**Calculated band gap, maximum zone-centre phonon frequency without LO shift and minimum optical phonon frequency of crystals that contain potassium**

Listed below are 10 crystals that contain potassium with their band gap, maximum zone-centre phonon frequency without LO shift and minimum optical phonon frequency, as obtained from PBEsol calculations in VASP.

\begin{tabular}{lrrrr}
\hline
crystal & structure & band gap (eV) & max. phonon at Γ, no LO shift (cm⁻¹) & min. optical phonon at Γ (cm⁻¹) \\
\hline
KNO3 & R3m & 2.97 & 1380.6 & 88.03 \\
KLiH2Se2 & P-4m2 & 2.25 & 2228.1 & -263.36 \\
KIO3 & R3m & 2.10 & 688.1 & 89.89 \\
KInS2 & R-3m & 1.95 & 281.0 & 96.88 \\
KInSe2 & I4/mcm & 1.67 & 228.5 & 62.64 \\
K2LuCuI6 & Fm-3m & 1.34 & 145.7 & -34.47 \\
K2PdO2 & Immm & 1.34 & 522.4 & 98.48 \\
KSe & P-62m & 0.60 & 260.9 & 42.49 \\
KIn2TlC2 & P-6m2 & 0.00 & 501.0 & 33.23 \\
K2SnI6 & Fm-3m & 0.00 & 162.2 & -32.54 \\
\hline
\end{tabular}

The 3 crystals that contain oxygen have a mean band gap of 2.14 eV, the remaining ones a mean of 1.12 eV. For most crystals in the table, a higher maximum zone-centre phonon frequency without LO shift is accompanied by a larger band gap. One deviation is found for KIn2TlC2 and KInSe2. The maximum zone-centre phonon frequency without LO shift is 501.0 cm⁻¹ for KIn2TlC2 and 228.5 cm⁻¹ for KInSe2, while the band gap is 0.00 eV and 1.67 eV, so the band gap of KIn2TlC2 is smaller despite its higher maximum zone-centre phonon frequency without LO shift. Calculated band gaps from PBEsol usually fall below the measured ones. A negative value in the frequency column is to be read as an imaginary frequency. It follows that the structure is not stable in this form.